## Crystals of space group P-3m1: band gaps

I calculated the band gaps for 9 crystals of space group P-3m1 with HSE06, using VASP, and list the results below. I took the structures from an earlier relaxation at the PBE level. The mean atomic mass is not a calculated result but follows directly from the formula.

| crystal | mean atomic mass (u) | band gap (eV) |
|---|---|---|
| Rb2HfF6 | 51.5 | 9.246 |
| Sc2O3 | 27.6 | 5.136 |
| CaNb2Pb3O9 | 66.1 | 4.010 |
| La2YScO6 | 50.8 | 3.177 |
| YGa2N3 | 45.1 | 2.263 |
| ScInN2 | 46.9 | 1.778 |
| Ga2InN3 | 49.4 | 1.450 |
| MoTe2O9 | 41.3 | 1.414 |
| Cd2PbSe3 | 111.5 | 0.731 |

Of all entries, Rb2HfF6 shows the largest band gap (9.246 eV) and Cd2PbSe3 the smallest (0.731 eV). I see no clear relation between band gap and mean atomic mass in this table.